The maximum atomic spin moment and maximum gap near the Fermi level of 13 point defects in crystals that contain gallium were calculated with PBEsol in VASP and are gathered in the table that follows.

```
crystal    crystal structure                                      defect  max. spin moment of an atom (μB)  max. gap near the Fermi level (eV)
GaSe                       –  Se-on-Ga antisite, sheet, cell of 36 atoms                             0.232                                 0.7
GaN                 wurtzite                  Pb-doped, cell of 36 atoms                             0.149                                 1.1
YGa3N4                 P-43m                  Cd-doped, cell of 32 atoms                             0.118                                 1.2
ScAl2GaO6               Imm2                   N-doped, cell of 40 atoms                             0.508                                 1.2
Al5Ga3N8                P3m1                                    11.1% Pb                             0.166                                 1.3
LaGaS2O                 Pbcm                   P-doped, cell of 40 atoms                             0.214                                 1.5
GaAlN2                  P3m1  Al vacancy (site 1 of 2), cell of 31 atoms                             0.404                                 1.7
Al2GaInO6                 R3                                     16.7% N                             0.494                                 2.0
SrLaGaO4                I4mm                  Zn-doped, cell of 35 atoms                             0.138                                 2.7
AlGa3O6                   Cm  Ga vacancy (site 1 of 3), cell of 29 atoms                             0.410                                 2.7
MgAlGaO4                Imma                Al vacancy, cell of 27 atoms                             0.393                                 3.1
AlGaO3                   R-3                  Zn-doped, cell of 40 atoms                             0.105                                 3.8
NaGaSi2O6               C2/c                  Cd-doped, cell of 40 atoms                             0.140                                 4.0
```

Whatever the maximum gap near the Fermi level, the maximum atomic spin moment varies without any evident dependence on it in this set. The maximum gap near the Fermi level ranges from 0.7 eV for the Se-on-Ga antisite in GaSe to 4.0 eV for Cd-doped NaGaSi2O6. Taking only the 8 crystals that contain oxygen, the maximum gap near the Fermi level averages 2.6 eV, whereas the others average 1.2 eV.